**Computed density, mean nearest-neighbour distance and band gap of selected crystals that contain selenium**

For this report I calculated the density, mean nearest-neighbour distance and band gap of 11 crystals that contain selenium, using PBEsol in the unnamed code, and the results are gathered in the table below. The mean atomic mass in the table is not a calculated result, as it follows directly from the chemical formula.

```
crystal              mean atomic mass (u)  density (g/cm³)  mean nearest-neighbour distance (Å)  band gap (eV)
ZnBeSe2 (Pmn2_1)                       58            4.959                               2.2679          2.317
Al2Se3 (P6_1)                          58            3.997                               2.3928          2.157
Zn4TeSe3 (P-43m)                       78            5.483                               2.4740          0.999
InHgPSe (R3m)                         106            6.567                               2.5280          0.000
ZrZnCu2Se4 (I-42m)                     75            5.537                               2.4205          0.776
InCdAgSe3 (Cm)                         95            5.732                               2.5889          0.000
Hg4Te3Se (P-4m2)                      158            7.943                               2.7649          0.000
Cu2HgSiSe2S2 (Fmm2)                    72            5.891                               2.2781          0.345
Cd6SeS5 (P-62m)                        76            6.189                               2.6931          0.496
TaVSe8 (P422)                          86            6.758                               2.5549          0.000
Zn2AlAgSe2S2 (Fmm2)                    61            4.707                               2.3472          1.402
```

- Crystals whose mean atomic mass is higher mostly turn out to have a smaller band gap.
- Zn4TeSe3 goes against this. Its mean atomic mass is higher than that of Cu2HgSiSe2S2 (78 u against 72 u), yet its band gap is larger (0.999 eV against 0.345 eV).
- The mean band gap is 1.373 eV for the 4 crystals that contain zinc and 0.428 eV for all the others.